For 12 point defects in crystals that contain arsenic, the table reports the distance to the site's neighbours and density of states near the Fermi level, computed at the PBE level in VASP 6.6.1.

```
crystal     crystal structure                                                               defect  mean distance to neighbours (Å)  DOS within 0.4 eV of the Fermi level (states/eV per atom)
Al2Ga2AsN3               P3m1                                           Cd-doped, cell of 32 atoms                           2.2300                                                       0.08
CaNi2As2               I4/mmm                                            P-doped, cell of 25 atoms                           2.2790                                                       0.53
Al3AsN2                  Imm2                                            S-doped, cell of 30 atoms                           2.3802                                                       0.09
TaAs                  WC type                    12.5% C, +1.5% biaxial strain in the (0001) plane                           2.4168                                                       0.35
In2SbAs                  P4mm                                           Se-doped, cell of 32 atoms                           2.4227                                                       0.45
MoSiAs                 P4/nmm                                           Ge-doped, cell of 24 atoms                           2.5833                                                       0.54
InPd5As                P4/mmm                                           Sb-doped, cell of 28 atoms                           2.6122                                                       0.24
TiAs                 P6_3/mmc                                           Hf-doped, cell of 32 atoms                           2.6618                                                       0.54
TiAlAs                   Fdd2  Ta-doped, +2.4% biaxial strain in the (001) plane, cell of 24 atoms                           2.8431                                                       0.35
GaAl3As4                 P2/m                                           Pb-doped, cell of 32 atoms                           2.8774                                                       0.36
ZrAs                 P6_3/mmc                                           Pb-doped, cell of 32 atoms                           2.9488                                                       0.38
Sr2AsH                 P4/mmm    Si-doped, −1% biaxial strain in the (001) plane, cell of 32 atoms                           3.2389                                                       0.13
```

Of the crystals listed, Si-doped Sr2AsH has the largest distance to the site's neighbours (3.2389 Å) and Cd-doped Al2Ga2AsN3 the smallest (2.2300 Å). The values of the density of states near the Fermi level and of the distance to the site's neighbours appear unrelated across these crystals.